**Crystals of two elements: calculated density of states near the Fermi level and mean nearest-neighbour distance**

The table lists the density of states near the Fermi level and mean nearest-neighbour distance of 11 crystals of two elements, calculated with HSE06 in the unnamed plane-wave code.

```json
[
  {"crystal": "Al3Cu2", "structure": "P-3m1", "DOS within 0.2 eV of the Fermi level (states/eV per atom)": 0.21, "mean nearest-neighbour distance (Å)": 2.474},
  {"crystal": "TiCu2", "structure": "Cmcm", "DOS within 0.2 eV of the Fermi level (states/eV per atom)": 0.18, "mean nearest-neighbour distance (Å)": 2.574},
  {"crystal": "MoSi2", "structure": "Cmcm", "DOS within 0.2 eV of the Fermi level (states/eV per atom)": 0.28, "mean nearest-neighbour distance (Å)": 2.565},
  {"crystal": "GaS", "structure": "rock salt", "DOS within 0.2 eV of the Fermi level (states/eV per atom)": 0.38, "mean nearest-neighbour distance (Å)": 2.608},
  {"crystal": "NbGe2", "structure": "P6_222", "DOS within 0.2 eV of the Fermi level (states/eV per atom)": 0.33, "mean nearest-neighbour distance (Å)": 2.659},
  {"crystal": "Cu2Si", "structure": "P-62m", "DOS within 0.2 eV of the Fermi level (states/eV per atom)": 0.17, "mean nearest-neighbour distance (Å)": 2.496},
  {"crystal": "Ti2N", "structure": "I4_1/amd", "DOS within 0.2 eV of the Fermi level (states/eV per atom)": 0.27, "mean nearest-neighbour distance (Å)": 2.029},
  {"crystal": "PtPb2", "structure": "fluorite", "DOS within 0.2 eV of the Fermi level (states/eV per atom)": 0.40, "mean nearest-neighbour distance (Å)": 2.917},
  {"crystal": "PtRu", "structure": "P4/nmm", "DOS within 0.2 eV of the Fermi level (states/eV per atom)": 0.57, "mean nearest-neighbour distance (Å)": 2.633},
  {"crystal": "RuO2", "structure": "rutile", "DOS within 0.2 eV of the Fermi level (states/eV per atom)": 0.18, "mean nearest-neighbour distance (Å)": 1.910},
  {"crystal": "TiAl2", "structure": "Cmcm", "DOS within 0.2 eV of the Fermi level (states/eV per atom)": 0.44, "mean nearest-neighbour distance (Å)": 2.737}
]
```

With 0.57 states/eV per atom, PtRu shows the highest density of states near the Fermi level of the crystals listed, whereas Cu2Si shows the lowest density of states near the Fermi level, 0.17 states/eV per atom. Crystals with a larger mean nearest-neighbour distance tend to have a higher density of states near the Fermi level. Comparing TiCu2 with Ti2N gives a counterexample. The mean nearest-neighbour distance of TiCu2 (2.574 Å) exceeds that of Ti2N (2.029 Å), while the density of states near the Fermi level of TiCu2 (0.18 states/eV per atom) is lower than that of Ti2N (0.27 states/eV per atom). The mean density of states near the Fermi level is 0.19 states/eV per atom among the 3 crystals that contain copper and 0.36 states/eV per atom among the remainder.